### Results for crystals of the Cu3Au type, lattice parameter a and density

For 10 crystals of the Cu3Au type, lattice parameter a and density were computed with PBE, using VASP 6.6.1, and are collected below.

| crystal | a (Å) | density (g/cm³) |
|---|---|---|
| Ca3Sc | 5.287 | 1.86 |
| Ca3Si | 4.836 | 2.18 |
| Sn3S | 4.677 | 6.30 |
| WTe3 | 4.574 | 9.83 |
| Zr3S | 4.255 | 6.59 |
| ZrP3 | 4.013 | 4.73 |
| AlP3 | 3.918 | 3.31 |
| CoW3 | 3.901 | 17.07 |
| Cu3Au | 3.783 | 11.89 |
| MoH3 | 2.909 | 6.68 |

- Looking down the lattice parameter a column, the values run from 2.909 Å for MoH3 to 5.287 Å for Ca3Sc.
- On the whole, density and lattice parameter a move in opposite directions. Where the density is higher, the lattice parameter a is mostly smaller.
- An exception is WTe3 against AlP3. Its density is higher (9.83 g/cm³ against 3.31 g/cm³), yet its lattice parameter a is larger (4.574 Å against 3.918 Å).
- Although Zr3S and MoH3 hardly differ in density (6.59 g/cm³ versus 6.68 g/cm³), their lattice parameter a values, 4.255 Å and 2.909 Å, are clearly different.